### Volumes per atom in a set of crystals that contain titanium

Calculations with r2SCAN+SOC, performed in the unnamed code, provide the volumes per atom of the 16 crystals that contain titanium tabulated below. The column for mean atomic mass requires no calculation, since it is determined by the chemical formula.

```
crystal         structure  mean atomic mass (u)  volume per atom (Å³)
TiNb2WC4             P3m1                 58.20                  12.7
Zr4Ti4CdAg3          I4mm                 82.70                  19.4
Ti3MoN4              Pmmm                 36.95                   9.6
TiZnIr2           Heusler                124.42                  14.1
ZrTiCN                R3m                 41.28                  11.2
Sr2TiO4            I4/mmm                 41.01                  13.6
Ti3Al3C5         P6_3/mmc                 25.87                  10.6
Ti2Ta                Cmcm                 92.23                  17.6
Ti2AlMo            P4/mmm                 54.67                  16.0
Ti3SbO2             P-3m1                 49.56                  12.9
TiPdGe       half-Heusler                 75.64                  17.3
Hf2TiC3            I4/mmm                 73.48                  11.8
TiTa2Ru3           P4/mmm                118.83                  15.3
TiPd                 Pmma                 77.14                  15.4
Ti3N               P6_322                 39.40                  13.8
Ti4W5               P-3m1                123.41                  16.0
```

The mean atomic mass and the volume per atom show a broad tendency to go together. Crystals with a higher mean atomic mass mostly also have a larger volume per atom. Against this tendency, TiZnIr2 has a higher mean atomic mass than TiPdGe (124.42 u and 75.64 u) but a smaller volume per atom (14.1 Å³ and 17.3 Å³). The comparison between Hf2TiC3 and Ti3N yields an additional exception, since Hf2TiC3 combines the higher mean atomic mass (73.48 u versus 39.40 u) with a volume per atom that is smaller than that of Ti3N (11.8 Å³ versus 13.8 Å³). The largest volume per atom in the table belongs to Zr4Ti4CdAg3 (19.4 Å³), whereas the smallest volume per atom is found for Ti3MoN4 (9.6 Å³).